## Results for crystals with the Heusler structure that contain tin: net spin moment per atom and Fermi velocity

This table contains net spin moment per atom and Fermi velocity of 7 crystals with the Heusler structure that contain tin. The values come from PBEsol calculations run in FLEUR. The geometries were taken from a previous relaxation with r2SCAN.

```
crystal	net moment per atom (μB)	mean Fermi velocity (×10⁵ m/s)
MnAu2Sn	1.05	8.386
MnAg2Sn	1.04	7.070
MnPd2Sn	1.04	6.532
MnPt2Sn	1.03	6.608
CoAu2Sn	0.41	2.266
CoCu2Sn	0.23	3.629
CuRu2Sn	0.00	2.881
```

Of all entries, MnAu2Sn shows the largest net spin moment per atom (1.05 μB) and CuRu2Sn the smallest (0.00 μB). A larger net spin moment per atom mostly goes with a higher Fermi velocity in this table. Compared with MnPt2Sn, MnPd2Sn has a larger net spin moment per atom (1.04 μB against 1.03 μB) but a lower Fermi velocity (6.532 ×10⁵ m/s against 6.608 ×10⁵ m/s), contrary to the tendency. The mean net spin moment per atom is 1.04 μB among the 4 crystals that contain manganese and 0.21 μB among the rest.